Table of density, volume per atom and band gap for crystals that contain calcium

Calculated density, volume per atom and band gap are given here for 16 crystals that contain calcium. The method is LDA, and the program is CP2K. No calculation enters the mean atomic mass. It is fixed by the composition.

| crystal | density (g/cm³) | volume per atom (Å³) | band gap (eV) | mean atomic mass (u) |
|---|---|---|---|---|
| Ca2As (I4/mmm) | 3.363 | 25.5 | 0.000 | 51.7 |
| Ca2PI (R-3m) | 3.560 | 27.8 | 1.425 | 59.5 |
| Ca3ZnO4 (R-3m) | 4.268 | 12.1 | 3.401 | 31.2 |
| Ca3Ag3As2P (P-6) | 5.895 | 19.6 | 0.000 | 69.4 |
| Ca2Bi (I4/mmm) | 5.164 | 31.0 | 0.000 | 96.4 |
| CaMgSi2O6 (R-3) | 3.272 | 11.0 | 5.138 | 21.7 |
| Ca3GeO (Imma) | 3.469 | 20.0 | 0.000 | 41.8 |
| CaZr2PbO6 (P4/mmm) | 6.410 | 13.6 | 2.756 | 52.6 |
| CaGe2 (P6/mmm) | 4.653 | 22.0 | 0.000 | 61.8 |
| Ca3GeS (Pm-3m) | 2.723 | 27.4 | 0.000 | 45.0 |
| CaMg2SbAs (P3m1) | 3.828 | 24.8 | 1.069 | 57.1 |
| CaMg2Te3 (P-3m1) | 4.770 | 27.4 | 0.886 | 78.6 |
| Ca6As2PI3 (C2/m) | 3.892 | 28.5 | 1.384 | 66.8 |
| Ca4Bi2O (I4/mmm) | 5.670 | 24.9 | 0.653 | 84.9 |
| Ca3MgOF6 (Pmn2_1) | 3.197 | 13.0 | 4.672 | 25.0 |
| CaCuSnO3 (P4mm) | 5.266 | 14.2 | 0.000 | 45.1 |

A higher mean atomic mass mostly goes with a larger volume per atom. This is a tendency, not a strict rule. One exception is Ca3Ag3As2P. Its mean atomic mass of 69.4 u exceeds the 45.0 u of Ca3GeS. Its volume per atom, 19.6 Å³, is nevertheless smaller than the 27.4 Å³ of Ca3GeS. Ca4Bi2O and Ca2PI form another exception. Ca4Bi2O has the higher mean atomic mass of the two, at 84.9 u against 59.5 u. Its volume per atom, however, is smaller than that of Ca2PI, at 24.9 Å³ against 27.8 Å³.